# Young's modulus, Poisson's ratio and transverse speed of sound computed for a set of crystals of four elements

This table collects calculated Young's modulus, Poisson's ratio and transverse speed of sound for 19 crystals of four elements, obtained with PET-OMAD-S in UPET 0.3.1.

```
crystal	Young's modulus (GPa)	Poisson's ratio	transverse speed of sound (km/s)
YScSi2O7 (C2)	160	0.32	4.0
Zn2Si2As3P (C2)	113	0.25	3.2
AlGa2As2P (Imm2)	97	0.27	3.0
Ga6SbAs2P3 (C2)	99	0.26	2.8
Ga5InAs3P3 (Cm)	94	0.27	2.8
K4Mg4SbP3 (I4mm)	44	0.23	2.7
TiCuRuW (P4mm)	202	0.34	2.5
Si2Ge2SnC (I-4m2)	84	0.34	2.5
Zn2CdTeS2 (P3m1)	60	0.33	2.1
InB2Bi2As (Cm)	84	0.30	2.0
Ti3Ta3Cu2Ru4 (P-3m1)	119	0.40	1.9
Ga3InSb3N (R3m)	57	0.35	1.9
Y2GaSn2Sb (Amm2)	63	0.34	1.9
GeSn2Se2S (P3m1)	52	0.30	1.9
SnPb2Te2S (P-3m1)	58	0.29	1.7
Al2In3Sb3N2 (Imm2)	47	0.39	1.7
ZnPb3Se2S2 (I4/mmm)	58	0.32	1.7
Cd8Te6SeS (F-43m)	34	0.37	1.5
Ag5IBrCl3 (Imm2)	25	0.42	1.2
```

The highest Poisson's ratio in the table belongs to Ag5IBrCl3, at 0.42, and the lowest to K4Mg4SbP3, at 0.23. Most crystals with a higher transverse speed of sound show a lower Poisson's ratio. Compared with SnPb2Te2S, TiCuRuW goes against the tendency. Its transverse speed of sound is higher (2.5 km/s against 1.7 km/s), but its Poisson's ratio is higher (0.34 against 0.29). The mean Poisson's ratio is 0.26 for the 5 crystals that contain phosphorus and 0.34 for the others.